Below are 16 sheets that contain tellurium with their mean nearest-neighbour distance and band gap, as calculated using Quantum ESPRESSO with PBE.

<table>
<tr><th>crystal</th><th>mean nearest-neighbour distance (Å)</th><th>band gap (eV)</th></tr>
<tr><td>In2Sb2TeSe5</td><td>2.7859</td><td>0.41</td></tr>
<tr><td>BiSbTe2Se</td><td>3.0385</td><td>0.73</td></tr>
<tr><td>CoBiSbTe4</td><td>2.8731</td><td>0.00</td></tr>
<tr><td>VRhSn2Te6</td><td>2.7431</td><td>0.00</td></tr>
<tr><td>Zr2HfMoTe8</td><td>2.8443</td><td>0.00</td></tr>
<tr><td>Ta2PdTeSe3S2</td><td>2.5131</td><td>0.00</td></tr>
<tr><td>Zr2TeSe2S</td><td>2.6664</td><td>0.00</td></tr>
<tr><td>Cr2Si2Te5S</td><td>2.4326</td><td>0.65</td></tr>
<tr><td>CrMoSn2Te6</td><td>2.8028</td><td>0.24</td></tr>
<tr><td>WTeS</td><td>2.5412</td><td>1.19</td></tr>
<tr><td>InSbTe2S</td><td>2.8768</td><td>0.27</td></tr>
<tr><td>CrSiTeS2</td><td>2.2949</td><td>0.95</td></tr>
<tr><td>SnSb2Te4</td><td>3.0842</td><td>0.62</td></tr>
<tr><td>Zr2HfSnTe8</td><td>2.9136</td><td>0.00</td></tr>
<tr><td>Ta2PdTe2Se3S</td><td>2.5461</td><td>0.00</td></tr>
<tr><td>TiMoTe4</td><td>2.7601</td><td>0.00</td></tr>
</table>

Sorting by band gap does not bring the mean nearest-neighbour distances into any recognisable pattern. Of all entries, SnSb2Te4 has the largest mean nearest-neighbour distance at 3.0842 Å, while CrSiTeS2 has the smallest at 2.2949 Å.